Here are density of states near the Fermi level and maximum atomic spin moment for 13 films with (001) faces. The calculations used PBE and were carried out in GPAW.

| crystal | crystal structure | film | DOS within 0.2 eV of the Fermi level (states/eV per atom) | max. spin moment of an atom (μB) |
|---|---|---|---|---|
| Co4Ir(001) | C2/m | 16.1 Å | 1.372 | 1.859 |
| Ti2Fe(001) | – | 12 Å, Fe at the surface | 1.747 | 2.421 |
| Fe(001) | Fd-3m | 4.4 Å | 1.212 | 2.899 |
| Mn2SiGe(001) | P2_1 | 13.8 Å | 0.707 | 2.798 |
| Ni2WMo(001) | – | 11 Å, W at the surface | 1.405 | 0.301 |
| MnCu5(001) | P2/m | 12.7 Å | 0.450 | 3.322 |
| Mn3P2Te(001) | – | 9 Å, Te at the surface | 0.624 | 2.454 |
| Co2Cu(001) | C2/m | 11.3 Å | 0.961 | 1.809 |
| Fe5Ru2(001) | – | 10 Å, Ru at the surface | 0.984 | 2.492 |
| NiO(001) | rock salt | 6.3 Å | 0.822 | 1.334 |
| Co2Ir(001) | C2/c | 6.3 Å | 1.388 | 1.770 |
| Mn3BP2(001) | – | 9 Å, B at the surface | 0.771 | 2.055 |
| Sr2VO4(001) | I4/mmm | 6.4 Å | 0.409 | 0.697 |

Knowing the maximum atomic spin moment of a crystal here says little about its density of states near the Fermi level. Ti2Fe(001) and Mn3P2Te(001) are close in maximum atomic spin moment (2.421 μB and 2.454 μB). They are far apart in density of states near the Fermi level (1.747 states/eV per atom and 0.624 states/eV per atom).